# Calculated work function, surface energy and density of states near the Fermi level of films with (11-20) faces

I calculated work function, surface energy and density of states near the Fermi level for 12 films with (11-20) faces with PBEsol, using ABINIT 10.8.3. The results are collected in the table below.

| crystal | crystal structure | film | work function (eV) | surface energy (J/m²) | DOS within 0.2 eV of the Fermi level (states/eV per atom) |
|---|---|---|---|---|---|
| Ti2C(11-20) | R-3m | 7.6 Å | 3.157 | 3.2 | 1.028 |
| NbN(11-20) | WC type | 5.9 Å | 4.068 | 3.2 | 0.606 |
| WSiC2(11-20) | P3m1 | 4.6 Å | 4.492 | 2.2 | 0.424 |
| Ce2AsP(11-20) | R-3m | 4.1 Å | 2.674 | 1.3 | 3.487 |
| Ag(11-20) | R-3m | 8.6 Å | 4.287 | 1.2 | 0.343 |
| Al4Ag3(11-20) | R3m | 7.3 Å | 4.247 | 1.1 | 0.374 |
| AlAg(11-20) | R-3m | 5.8 Å | 4.022 | 1.0 | 0.317 |
| CaSi2(11-20) | R-3m | 7.7 Å | 3.568 | 1.0 | 0.307 |
| PtTeSe(11-20) | P3m1 | 5.9 Å | 5.101 | 0.9 | 0.342 |
| BaSi2(11-20) | P-3m1 | 6.1 Å | 3.259 | 0.7 | 0.531 |
| InAg(11-20) | WC type | 9.5 Å | 4.082 | 0.6 | 0.343 |
| K2Sn2TeC(11-20) | P3m1 | 5.7 Å | 2.110 | 0.1 | 0.246 |

The largest work function in the table belongs to PtTeSe(11-20) (5.101 eV), the smallest to K2Sn2TeC(11-20) (2.110 eV). Within this set, the density of states near the Fermi level does not follow the work function in any recognizable manner.